## A table of maximum gap near the Fermi level and change in volume per atom for point defects in crystals that contain sulfur

The following table collects maximum gap near the Fermi level and change in volume per atom for 12 point defects in crystals that contain sulfur. These are calculated values, obtained with r2SCAN using VASP.

```
crystal,crystal structure,defect,max. gap near the Fermi level (eV),change in volume (%)
AlPS4,I-4,20% Ge,2.699,0.70
AlAgS2,I-42d,"O-doped, cell of 32 atoms",2.257,-1.45
ZnS,P3m1,"As-doped, cell of 48 atoms",2.232,0.65
ScAl2InS6,R3,25% Hg,2.070,3.95
TaCu3S4,P-43m,12.5% As,1.777,0.94
BeCd3SeS3,R3m,"As-doped, cell of 32 atoms",1.356,0.01
AgGaS2,I-42d,12.5% Zn,1.345,0.20
ZnHgS2,P3m1,"In-doped, cell of 36 atoms",0.659,2.51
CdCu2SnS4,I-42m,25% Mg,0.651,5.17
Cd3Se2S,P3m1,8.33% Sb,0.648,1.04
InAg2BiS4,Pmn2_1,6.25% Cl,0.633,0.00
MnSbS2Br,C2/m,25% Cr,0.605,0.85
```

For these crystals the change in volume per atom does not follow the maximum gap near the Fermi level in any clear way.